### Computed elastic constant C12, mean nearest-neighbour distance and elastic constant C13 for crystals of four elements

The table lists the elastic constant C12, mean nearest-neighbour distance and elastic constant C13 of 11 crystals of four elements, calculated with PBEsol in the unnamed code.

| crystal | C12 (GPa) | mean nearest-neighbour distance (Å) | C13 (GPa) |
|---|---|---|---|
| InBPN (R3m) | 69.3 | 1.8095 | 64 |
| Mn2FeAs6C6 (P-31m) | 27.5 | 1.8601 | 20 |
| ScHfTaO6 (P4_2nm) | 188.4 | 2.0098 | 144 |
| NbAlWC (P-6m2) | 89.8 | 2.2978 | 154 |
| CeGaNi2As (I4mm) | 83.9 | 2.4981 | 106 |
| Ba2CrHgS4 (P4/mmm) | 29.9 | 2.5235 | 13 |
| AlGa2Sb2As (P3m1) | 35.3 | 2.5537 | 29 |
| LaSc2S4Br (P4/mmm) | 59.9 | 2.5572 | 36 |
| In3AgAs2Se2 (P-4m2) | 31.3 | 2.6176 | 46 |
| RbGe2AsBr2 (P-6m2) | 26.1 | 2.9544 | 27 |
| Cs6Br3ClO (R-3c) | 7.3 | 3.1036 | 8 |

Of all entries, the elastic constant C12 is highest for ScHfTaO6, at 188.4 GPa, and lowest for Cs6Br3ClO, at 7.3 GPa. Where the elastic constant C13 is higher, the elastic constant C12 is usually higher too. RbGe2AsBr2 and Ba2CrHgS4 do not follow this: RbGe2AsBr2 has the higher elastic constant C13 (27 GPa against 13 GPa), but its elastic constant C12 is lower (26.1 GPa against 29.9 GPa).